The density of states near the Fermi level and Fermi velocity of crystals that contain antimony from calculation

This table holds calculated density of states near the Fermi level and Fermi velocity for 17 crystals that contain antimony. The calculations used PBE and were run in Elk 10.4.9. The mean atomic mass is fixed by the formula of each crystal, so it is not an output of the calculations.

```
crystal,structure,DOS within 0.2 eV of the Fermi level (states/eV per atom),mean Fermi velocity (×10⁵ m/s),mean atomic mass (u)
AlSb,WC type,0.526,12.05,74.37
SnSb,WC type,0.530,11.45,120.23
GaSb,WC type,0.492,10.99,95.74
SbSe,rock salt,0.721,10.94,100.37
InSb,WC type,0.530,10.58,118.29
InSb,C2/m,0.579,10.25,118.29
In2SbAs,C222,0.415,9.61,106.58
In2SbP,C222,0.439,8.58,95.59
LiPd2Sb,Heusler,0.418,7.79,85.39
CuAuSnSb,P3m1,0.436,7.72,125.25
BSbP2,P-4m2,0.326,7.70,48.63
ZnInNiSb,P3m1,0.395,7.67,90.16
ScSb,rock salt,0.183,6.51,83.36
InAuSb2,P-4m2,0.531,6.35,138.83
AlSbAs2,P-4m2,0.345,5.04,74.65
GaInSbP,P3m1,0.165,3.40,84.32
Ba2SbI,P4/mmm,0.158,2.81,130.83
```

At the top of the density of states near the Fermi level range is SbSe with 0.721 states/eV per atom, and at the bottom is Ba2SbI with 0.158 states/eV per atom. The Fermi velocity and the density of states near the Fermi level tend to move together in this set: crystals with a higher Fermi velocity usually have a higher density of states near the Fermi level. An exception to this is In2SbAs. Its Fermi velocity (9.61 ×10⁵ m/s) is higher than that of InAuSb2 (6.35 ×10⁵ m/s), yet its density of states near the Fermi level (0.415 states/eV per atom) is lower than the 0.531 states/eV per atom of InAuSb2. The Fermi velocity hardly differs between GaSb (10.99 ×10⁵ m/s) and SbSe (10.94 ×10⁵ m/s), while the density of states near the Fermi level does: 0.492 states/eV per atom against 0.721 states/eV per atom. Along AlSb 0.526 states/eV per atom, GaSb 0.492 states/eV per atom, InSb (WC type) 0.530 states/eV per atom, where one element moves down its group, the density of states near the Fermi level follows no steady trend. The mean density of states near the Fermi level is 0.310 states/eV per atom for the 3 crystals that contain phosphorus and 0.447 states/eV per atom for all other crystals in the table.